The table below lists the band gap and effective hole mass of 6 crystals of space group R-3 that contain oxygen, all calculated with PBEsol in SIESTA 5.4.2. The geometry of each crystal comes from an earlier relaxation with r2SCAN, which is a different method from the one used here.

| crystal | band gap (eV) | hole mass (mₑ) |
|---|---|---|
| LuSbO3 | 2.91 | 3.797 |
| ScSbO3 | 2.57 | 3.008 |
| WSeO6 | 1.35 | 2.287 |
| TlSbO3 | 1.04 | 2.268 |
| WSe3O12 | 0.97 | 2.181 |
| BiSbO3 | 1.96 | 1.282 |

On the whole, the band gap is larger where the effective hole mass is larger. This is a tendency, not a strict law. Compare TlSbO3 with BiSbO3. The effective hole mass is 2.268 mₑ for TlSbO3 and 1.282 mₑ for BiSbO3, so that of TlSbO3 is larger. Even so, the band gap of TlSbO3, 1.04 eV, is smaller than that of BiSbO3, 1.96 eV. Of all the crystals in the table, LuSbO3 has the largest effective hole mass, 3.797 mₑ, and BiSbO3 the smallest, 1.282 mₑ. Band gaps calculated with PBEsol are usually smaller than measured ones.